### Calculated surface energy and mean nearest-neighbour distance for films with (11-20) faces

For 7 films with (11-20) faces the surface energy and mean nearest-neighbour distance were computed with PET-OMat-S, using UPET 0.3.1, and the results are listed below.

| crystal | crystal structure | film | surface energy (J/m²) | mean nearest-neighbour distance (Å) |
|---|---|---|---|---|
| MoC(11-20) | WC type | 8.7 Å | 3.5 | 2.120 |
| Zr2Hf2CN3(11-20) | R3m | 6.4 Å | 2.5 | 2.132 |
| MgZnSeS(11-20) | P3m1 | 10.1 Å | 0.4 | 2.382 |
| IrRuSi4(11-20) | R-3m | 5.7 Å | 1.3 | 2.407 |
| Al2SbAs(11-20) | R3m | 8.4 Å | 0.5 | 2.518 |
| Mg2Zn2HgTe5(11-20) | R3m | 9.1 Å | 0.2 | 2.710 |
| InAg(11-20) | WC type | 9.7 Å | 0.4 | 2.876 |

The surface energy is highest for MoC(11-20), with 3.5 J/m², and lowest for Mg2Zn2HgTe5(11-20), with 0.2 J/m². Crystals with a larger mean nearest-neighbour distance tend to have a lower surface energy, though this is a tendency rather than a strict rule. Al2SbAs(11-20) and MgZnSeS(11-20) are a case where the trend breaks. Although Al2SbAs(11-20) has the larger mean nearest-neighbour distance, at 2.518 Å versus 2.382 Å, its surface energy is higher, at 0.5 J/m² versus 0.4 J/m².